### Crystals of space group P1 that contain tellurium: lattice parameter c and Debye temperature

Here are 8 crystals of space group P1 that contain tellurium with their lattice parameter c and Debye temperature. The values come from Stillinger-Weber calculations run in LAMMPS 22 Jul 2025.

```
crystal         c (Å)  elastic Debye temperature (K)
CdHg4Te4Se     7.8190                          152.6
ZnCd2Hg3Te6    7.8429                          163.4
Zn2Cd3TeSeS3   9.2160                          286.8
Zn4Te2SeS      9.2015                          285.9
Zn2Cd4Te5S     8.8168                          211.4
Zn3Cd3Te4SeS  10.6341                          232.4
Zn4Hg5Te6S3   10.5910                          189.4
Cd4HgTe4Se     7.8210                          186.2
```

Debye temperature and lattice parameter c tend to move together here. The crystals with a higher Debye temperature mostly show a larger lattice parameter c. Zn2Cd3TeSeS3 and Zn3Cd3Te4SeS go against this. Zn2Cd3TeSeS3 has the higher Debye temperature of the two (286.8 K against 232.4 K), yet its lattice parameter c is smaller: 9.2160 Å against 10.6341 Å. Zn4Hg5Te6S3 and Cd4HgTe4Se have nearly the same Debye temperature (189.4 K and 186.2 K) but clearly different values of lattice parameter c: 10.5910 Å and 7.8210 Å. The lattice parameter c runs from 7.8190 Å for CdHg4Te4Se up to 10.6341 Å for Zn3Cd3Te4SeS. 5 of the crystals contain sulfur. Their lattice parameter c averages 9.6919 Å, while the others come to 7.8276 Å.